Below are band gaps of 9 crystals that contain oxygen. We calculated them with VASP at the G0W0@PBE level. The crystal structures were relaxed beforehand with PBE. The column for mean atomic mass comes from the formula alone.

| crystal | structure | band gap (eV) | mean atomic mass (u) |
|---|---|---|---|
| InCuO2 | R-3m | 1.3 | 52.59 |
| Ba2PbO4 | I4/mmm | 1.9 | 77.98 |
| Li2PbTeO6 | R3 | 1.9 | 44.47 |
| AlInCu2O4 | P2/m | 2.1 | 41.61 |
| TiO2 | Pa-3 | 2.5 | 26.62 |
| SrMgTaAlO6 | F-43m | 3.2 | 41.59 |
| Ba2TaBiO6 | Fm-3m | 3.6 | 76.06 |
| ZrHfO4 | Cmmm | 5.2 | 55.62 |
| SrCaHf2O6 | P4/mmm | 5.4 | 58.07 |

Sorting by band gap does not bring any clear order into the mean atomic mass. The largest band gap in the table belongs to SrCaHf2O6, at 5.4 eV. The smallest belongs to InCuO2, at 1.3 eV.